### Electron affinity, band gap and mean nearest-neighbour distance of films that contain germanium

For 10 films that contain germanium we calculated the electron affinity, band gap and mean nearest-neighbour distance with PBEsol, using GPAW. The results are collected in the table below.

| crystal | crystal structure | film | electron affinity (eV) | band gap (eV) | mean nearest-neighbour distance (Å) |
|---|---|---|---|---|---|
| SiGeO4(001) | P-42_1m | 5.6 Å | 5.242 | 2.82 | 1.702 |
| TiGeO4(001) | P2_1/c | 7.4 Å | 4.806 | 1.87 | 1.848 |
| PtGeO3(010) | Cc | 11.7 Å | 5.458 | 0.38 | 1.891 |
| Si2GeC(100) | Pmn2_1 | 6.6 Å | 4.473 | 0.52 | 1.980 |
| SiGe5C2(11-20) | P3m1 | 7.2 Å | 4.356 | 0.33 | 2.110 |
| GeSnPCl(11-20) | R3m | 3.9 Å | 3.884 | 0.62 | 2.531 |
| GePbSeS(100) | Pmn2_1 | 4.1 Å | 3.660 | 1.10 | 2.640 |
| Ge3Sn2Te3Se2(010) | Cm | 8.3 Å | 4.045 | 0.51 | 2.706 |
| GeSn2Te2Se(11-20) | P3m1 | 6.4 Å | 4.218 | 0.30 | 2.712 |
| Ge2Sb2Te5(110) | P-1 | 10.1 Å | 4.464 | 0.24 | 2.798 |

The largest band gap in the table belongs to SiGeO4(001), and the smallest band gap belongs to Ge2Sb2Te5(110). The table shows an inverse tendency between band gap and mean nearest-neighbour distance. A larger band gap mostly comes with a smaller mean nearest-neighbour distance. A counterexample: GePbSeS(100) (band gap 1.10 eV, mean nearest-neighbour distance 2.640 Å) and PtGeO3(010) (band gap 0.38 eV, mean nearest-neighbour distance 1.891 Å). The band gap of GePbSeS(100) is larger, yet its mean nearest-neighbour distance is larger. Si2GeC(100) and Ge3Sn2Te3Se2(010) are close in band gap, at 0.52 eV and 0.51 eV, while their mean nearest-neighbour distance differs noticeably: 1.980 Å for Si2GeC(100), 2.706 Å for Ge3Sn2Te3Se2(010).